We calculated the lattice parameter a and density of 10 crystals of space group P-42_1m that contain selenium with PBEsol, running the calculations in VASP 6.6.1. The table gathers the results. Note the difference in origin: the mean atomic mass follows from the formula, not from the calculations.

```
crystal,a (Å),mean atomic mass (u),density (g/cm³)
Hg3Se2,8.02,151.9,9.469
Au3Se2,6.73,149.8,11.407
Sb3Se2,7.08,104.6,6.055
Ag3Se2,6.84,96.3,7.250
BaSe3,7.22,93.6,5.766
HfAg4Se2S2,6.06,92.4,6.577
Ag4GeSe2S2,6.14,80.7,6.383
Zn2Cd2TeSeS2,5.81,78.3,5.241
TiAg4Se2S2,5.98,77.9,5.819
Cu3Se2,6.24,69.7,6.867
```

- Start by finding the ends of the range. Hg3Se2 has the largest lattice parameter a in the table, 8.02 Å, and Zn2Cd2TeSeS2 has the smallest lattice parameter a, 5.81 Å.
- A crystal with a higher mean atomic mass will, more often than not, also have a larger lattice parameter a.
- The trend breaks for Au3Se2 and BaSe3: Au3Se2 has a higher mean atomic mass (149.8 u, against 93.6 u for BaSe3), but the lattice parameter a of Au3Se2 is smaller, at 6.73 Å against 7.22 Å.
- We can also point to HfAg4Se2S2 and Cu3Se2 as an exception. The values of mean atomic mass are 92.4 u and 69.7 u, so HfAg4Se2S2 has the higher mean atomic mass. Its lattice parameter a, though, is smaller than that of Cu3Se2, with 6.06 Å against 6.24 Å.